The table lists the mean nearest-neighbour distance, degree of spin polarisation near the Fermi level and net spin moment per atom of 12 crystals of space group Fm-3m. All values were calculated with r2SCAN in the unnamed plane-wave code.

\begin{tabular}{lrrr}
\hline
crystal & mean nearest-neighbour distance (Å) & degree of spin polarisation (\%) & net moment per atom (μB) \\
\hline
KCa2OsO6 & 2.13 & 91 & 0.10 \\
Ba2NaRuO6 & 2.12 & 96 & 0.10 \\
La2AlRuO6 & 2.05 & 99 & 0.10 \\
ZrCuF6 & 2.00 & 100 & 0.12 \\
ZrRuPb2O6 & 2.16 & 100 & 0.20 \\
Sr2CrMoO6 & 2.11 & 100 & 0.20 \\
Ba2TiRuO6 & 2.16 & 100 & 0.20 \\
Tl2OsBr6 & 2.74 & 100 & 0.22 \\
Rb2OsBr6 & 2.77 & 100 & 0.22 \\
K2TaRuO6 & 2.12 & 52 & 0.29 \\
Ti3Sn & 2.86 & 27 & 0.48 \\
MnFe7 & 2.60 & 63 & 2.92 \\
\hline
\end{tabular}

The mean nearest-neighbour distance is largest for Ti3Sn, 2.86 Å, and smallest for ZrCuF6, 2.00 Å. There is a positive tendency. Where the net spin moment per atom is larger, the mean nearest-neighbour distance is mostly larger too.

An exception: Sr2CrMoO6 has a larger net spin moment per atom than KCa2OsO6 (0.20 μB against 0.10 μB). Its mean nearest-neighbour distance is smaller all the same (2.11 Å against 2.13 Å). K2TaRuO6 and ZrRuPb2O6 form a further exception. With 0.29 μB, K2TaRuO6 has a larger net spin moment per atom than ZrRuPb2O6 with 0.20 μB. But the mean nearest-neighbour distance of K2TaRuO6 is smaller: 2.12 Å for K2TaRuO6, 2.16 Å for ZrRuPb2O6.